Results for films with (111) faces: work function, net spin moment per atom and density of states near the Fermi level

For 10 films with (111) faces we compute the work function, net spin moment per atom and density of states near the Fermi level with PBEsol in GPAW. The table gives the values.

```
crystal,crystal structure,film,work function (eV),net moment per atom (μB),DOS within 0.2 eV of the Fermi level (states/eV per atom)
Ni2Pd3(111),–,"11 Å, Ni at the surface",4.966,0.54,1.871
Fe2Ni3(111),–,"10 Å, Fe at the surface",5.328,1.36,1.350
Fe3Ni3Ge2(111),–,"8 Å, Ni at the surface",4.851,0.91,1.106
Mn6Fe9Pt5(111),–,"11 Å, Mn at the surface",4.832,2.31,1.274
TiCo3(111),Cu3Au type,4.1 Å,4.670,0.73,1.244
Ni2Au3(111),–,"12 Å, Ni at the surface",4.928,0.23,1.616
Fe(111),bcc,11.3 Å,4.055,2.22,1.180
Cs2IrCl6(111),Fm-3m,11.7 Å,5.611,0.11,0.770
FeNi3(111),–,"8 Å, Ni at the surface",5.197,1.20,0.822
ZrTi(111),–,"10 Å, Ti at the surface",3.944,0.52,1.606
```

For these crystals, knowing the work function tells us little about the density of states near the Fermi level.